# Table of crystals of three elements with minimum optical phonon frequency, volume per atom, maximum zone-centre phonon frequency without LO shift and minimum direct gap

The following table holds minimum optical phonon frequency, volume per atom, maximum zone-centre phonon frequency without LO shift and minimum direct gap of 10 crystals of three elements, as computed with r2SCAN in the unnamed plane-wave code.

| crystal | min. optical phonon at Γ (cm⁻¹) | volume per atom (Å³) | max. phonon at Γ, no LO shift (cm⁻¹) | minimum direct gap (eV) |
|---|---|---|---|---|
| ZrSnS4 (I-4) | 68 | 29.80 | 381.22 | 1.9 |
| GaIn2As3 (Imm2) | 56 | 26.47 | 249.63 | 0.2 |
| Zn5Cd2S7 (R3m) | 29 | 21.13 | 345.79 | 2.0 |
| Zn7CdS8 (P3m1) | 29 | 20.24 | 348.27 | 2.2 |
| Bi2SO2 (Pnnm) | 18 | 18.06 | 546.57 | 1.6 |
| GaB2P3 (P3m1) | 114 | 14.34 | 765.56 | 1.5 |
| WMoO6 (P4cc) | -188 | 13.55 | 1053.36 | 1.2 |
| InBO3 (R-3c) | 155 | 10.49 | 1239.41 | 4.0 |
| TiGe3O8 (Pmmm) | 123 | 9.61 | 851.72 | 1.8 |
| Al3GaO6 (R-3) | 179 | 9.26 | 742.14 | 5.8 |

ZrSnS4 has the largest volume per atom in the table, at 29.80 Å³, and Al3GaO6 the smallest, at 9.26 Å³. We see a general tendency for a higher maximum zone-centre phonon frequency without LO shift to go with a smaller volume per atom. Not every pair follows the pattern. For WMoO6 and Al3GaO6, the maximum zone-centre phonon frequencies without LO shift are 1053.36 cm⁻¹ and 742.14 cm⁻¹, so WMoO6 has the higher maximum zone-centre phonon frequency without LO shift, yet the volumes per atom are 13.55 Å³ and 9.26 Å³, and the volume per atom of WMoO6 is the larger one. Likewise, the comparison of ZrSnS4 with Zn5Cd2S7 runs against the tendency. ZrSnS4 has the higher maximum zone-centre phonon frequency without LO shift, 381.22 cm⁻¹ compared with 345.79 cm⁻¹, but its volume per atom of 29.80 Å³ is larger than the 21.13 Å³ we compute for Zn5Cd2S7. For the 5 entries that contain oxygen, the mean volume per atom comes to 12.19 Å³. The other entries give 22.40 Å³. Any negative frequency in this table marks an imaginary mode, and an imaginary mode tells us the structure is not stable in this form.